Results for hafnium vacancies: density of states near the Fermi level and defect formation energy

Calculations with r2SCAN+D3(BJ), performed in GPAW, provide the density of states near the Fermi level and defect formation energy of the 7 hafnium vacancies tabulated below.

| crystal | crystal structure | defect | DOS within 0.4 eV of the Fermi level (states/eV per atom) | defect formation energy (eV) |
|---|---|---|---|---|
| HfTe2 | CdI2 type | Hf vacancy, cell of 26 atoms | 0.4 | 5.0 |
| HfTaTe4 | P-3m1 | Hf vacancy, cell of 23 atoms | 0.6 | 4.6 |
| HfNbS4 | P-3m1 | Hf vacancy, cell of 23 atoms | 0.7 | 9.5 |
| Hf4TeSe7 | P3m1 | Hf vacancy (site 4 of 4), cell of 35 atoms | 0.3 | 8.1 |
| ZrHfTeSe3 | P3m1 | Hf vacancy, cell of 23 atoms | 0.2 | 5.3 |
| HfTeSe | P3m1 | Hf vacancy, cell of 26 atoms | 0.2 | 5.4 |
| HfSiTe | P4/nmm | Hf vacancy, cell of 23 atoms | 0.3 | 4.7 |

A comparison of group means shows that the 3 crystals that contain selenium average 0.2 states/eV per atom in density of states near the Fermi level, and the others 0.5 states/eV per atom. For the crystals considered here, the density of states near the Fermi level and the defect formation energy vary largely independently of each other.

The defect energies are given for neutral defects, with atoms exchanged with the pure elements.